We calculated the defect formation energy, gap between filled and empty levels and maximum shift of a host atom of 12 point defects in crystals that contain carbon. The method was r2SCAN, and the runs were done in VASP 6.6.1.

```
crystal,crystal structure,defect,defect formation energy (eV),gap between filled and empty levels (eV),max. shift of a host atom (Å)
Cs2PtC2,P-3m1,"Cs vacancy, cell of 29 atoms",1.807,0.00,0.41
CaCO3,R-3c,"O vacancy, cell of 29 atoms",4.972,3.67,0.36
SiC,P6_3mc,"Si interstitial, cell of 33 atoms",10.527,0.00,0.20
TiSiC2,P3m1,"Ti-on-Si antisite (site 1 of 2), cell of 32 atoms",0.255,1.26,0.11
TiC,zinc blende,"Ti vacancy, cell of 53 atoms",8.528,0.00,0.26
Si7Ge2C3,Cm,"Ge-on-C antisite (site 1 of 3), cell of 36 atoms",-0.992,0.00,0.39
Si4SnC5,R3m,"Sn-on-Si antisite (site 1 of 4), cell of 40 atoms",2.600,1.08,0.26
Si5Ge2C,I-4,"Ge-on-C antisite, cell of 32 atoms",0.719,0.21,0.34
SrC2,C2/c,"Sr interstitial, cell of 25 atoms",3.241,0.00,0.94
HfSi4C5,I-4,"Si-on-C antisite (next to 1 Hf and 3 Si), cell of 40 atoms",3.516,1.33,0.68
SiCO4,P2_1,"O vacancy (site 2 of 4), cell of 23 atoms",4.674,6.18,0.51
KCSN,Pbcm,"S vacancy, cell of 31 atoms",1.414,4.58,0.33
```

Sorting by defect formation energy does not sort the maximum shift of a host atom. The two look unrelated in this set of crystals. In the table, the Si interstitial in SiC has the highest defect formation energy. That value is 10.527 eV. At the other end sits the Ge-on-C antisite in Si7Ge2C3, with -0.992 eV. Each defect is neutral. The energy is for atoms swapped with the pure elements.